Table of density, minimum direct gap, elastic constant C33 and elastic constant C11 for crystals that contain sulfur

For 10 crystals that contain sulfur, I calculated the density, minimum direct gap, elastic constant C33 and elastic constant C11 with PBE+D3(BJ) in CP2K 2026.2. The results are in the table below.

```
crystal,structure,density (g/cm³),minimum direct gap (eV),C33 (GPa),C11 (GPa)
CdHgS2,P-4m2,6.09,0.266,67,83.54
LaAlS3,I-4m2,3.41,0.289,127,137.23
ZnHgS2,R3m,6.05,0.385,120,92.00
ZnHgS2,P6_3mc,6.05,0.386,122,86.05
ZnPb3S4,R-3m,7.25,0.422,99,71.12
Cd6SeS5,P-4m2,4.88,0.929,68,83.98
AgAsS2,R-3m,5.54,1.106,103,139.15
Zn2SeS,R3m,4.74,1.419,126,116.73
ZnS,wurtzite,4.14,2.177,147,121.33
Li3SI,R3,2.97,3.664,56,54.41
```

The highest elastic constant C33 belongs to ZnS (147 GPa), and the lowest elastic constant C33 to Li3SI (56 GPa). There is a general tendency for the elastic constant C11 to be higher where the elastic constant C33 is higher. An exception can be seen in Zn2SeS, whose elastic constant C33 (126 GPa) is higher than that of AgAsS2 (103 GPa), while its elastic constant C11 (116.73 GPa) is lower than that of AgAsS2 (139.15 GPa). The 5 crystals that contain zinc have a mean elastic constant C33 of 123 GPa, the others one of 84 GPa.